# Results for films with (010) faces that contain carbon: work function and mean nearest-neighbour distance

The table below lists the work function and mean nearest-neighbour distance I have calculated so far for 18 films with (010) faces that contain carbon, using PBEsol in Quantum ESPRESSO 7.5.

```
crystal          crystal structure    film  work function (eV)  mean nearest-neighbour distance (Å)
Zr3CN2(010)                   Immm   4.6 Å                 2.5                                 2.21
Zr3Hf2C2N3(010)               Immm   4.6 Å                 2.6                                 2.19
Zr2NbCN2(010)                 Imm2   6.8 Å                 2.9                                 2.19
Ti2NbCN2(010)                 Imm2   4.3 Å                 3.0                                 2.06
Zr2VCN2(010)                  Imm2   6.7 Å                 3.1                                 2.14
TaNb2C3(010)                  Immm   4.4 Å                 3.4                                 2.13
Ti2VCN2(010)                  Immm   6.2 Å                 3.4                                 2.02
HfTiC(010)                    Cmmm  11.5 Å                 3.5                                 2.15
HfTa2V2C5(010)                Immm   8.8 Å                 3.8                                 2.08
Zr2Hf3C5(010)                 Immm   6.9 Å                 4.0                                 2.26
Nb3CN2(010)                   Amm2  18.3 Å                 4.2                                 2.07
TiMo3CN(010)                  Imm2   6.4 Å                 4.2                                 2.04
YNiC2(010)                    Amm2   6.7 Å                 4.4                                 1.79
Ta5NbC3N3(010)                Amm2   9.1 Å                 4.4                                 2.05
WSiC2(010)                  Pmn2_1  13.3 Å                 4.5                                 1.90
Ta2NbCN2(010)                 Amm2   9.2 Å                 4.5                                 2.05
SiGe2C(010)                     Cm   7.9 Å                 4.8                                 2.05
Si2GeC(010)                     Cm   5.1 Å                 5.1                                 1.99
```

- Of the crystals in the table, Zr2Hf3C5(010) has the largest mean nearest-neighbour distance (2.26 Å) and YNiC2(010) the smallest mean nearest-neighbour distance (1.79 Å).
- I see a general tendency for a larger work function to go with a smaller mean nearest-neighbour distance.
- The trend does not hold for Zr2Hf3C5(010) and Ti2NbCN2(010). Although the work function of Zr2Hf3C5(010) is larger (4.0 eV compared with 3.0 eV), its mean nearest-neighbour distance of 2.26 Å is larger than the 2.06 Å of Ti2NbCN2(010).